Computed band gap and effective electron mass of crystals that contain strontium

This table collects calculated band gap and effective electron mass for 8 crystals that contain strontium. The method throughout is r2SCAN, and the program is the unnamed code. All structures were first relaxed with PBE. Only then were the listed properties calculated, with a different method. Unlike the other columns, the mean atomic mass was not calculated but simply taken from the formula.

| crystal | structure | mean atomic mass (u) | band gap (eV) | electron mass (mₑ) |
|---|---|---|---|---|
| SrSnO3 | I4/mcm | 50.9 | 2.17 | 0.29 |
| SrTiO3 | I4/mcm | 36.7 | 2.29 | 0.65 |
| SrCaTi2O6 | Pmm2 | 31.9 | 2.46 | 0.70 |
| SrCaNCl | R3m | 44.3 | 2.47 | 0.58 |
| Sr2ZrHfO6 | P4/mmm | 54.1 | 3.99 | 0.53 |
| BaSrHf2O6 | Pmm2 | 67.8 | 4.23 | 0.50 |
| Sr2ZrHfO6 | I4/m | 54.1 | 4.38 | 0.68 |
| SrHfO3 | I4/mcm | 62.8 | 4.64 | 0.64 |

The band gap ranges from 2.17 eV for SrSnO3 to 4.64 eV for SrHfO3. As a rule, crystals with a higher mean atomic mass also have a larger band gap, though the tendency is not strict. One exception is SrSnO3. Its mean atomic mass is higher than that of SrCaTi2O6 (50.9 u against 31.9 u), yet its band gap is smaller (2.17 eV against 2.46 eV). A mean band gap of 4.31 eV is found for the 4 crystals that contain hafnium, against 2.35 eV for all other crystals in the table.